Calculations with PBE in GPAW yield the density of states near the Fermi level and mean nearest-neighbour distance of the 12 crystals of space group P-62m in the table.

| crystal | DOS within 0.2 eV of the Fermi level (states/eV per atom) | mean nearest-neighbour distance (Å) |
|---|---|---|
| Lu3Ga5Ni | 0.271 | 2.684 |
| HfAlNi | 0.425 | 2.573 |
| HfRuC | 0.481 | 2.371 |
| GaIn2 | 0.493 | 3.120 |
| ZrRuC | 0.502 | 2.381 |
| ZrFeP | 0.512 | 2.489 |
| MnCoP | 0.530 | 2.280 |
| TiCrP | 0.554 | 2.406 |
| TiRuC | 0.628 | 2.286 |
| Ti6Sn2B | 0.665 | 2.551 |
| ZrNiP | 0.743 | 2.464 |
| ScFeGe | 1.015 | 2.583 |

- The density of states near the Fermi level ranges from 0.271 states/eV per atom for Lu3Ga5Ni to 1.015 states/eV per atom for ScFeGe.
- In this table, the density of states near the Fermi level and the mean nearest-neighbour distance show no clear connection.
- GaIn2 and ZrRuC have nearly the same density of states near the Fermi level, 0.493 states/eV per atom and 0.502 states/eV per atom, but clearly different values of mean nearest-neighbour distance, 3.120 Å and 2.381 Å.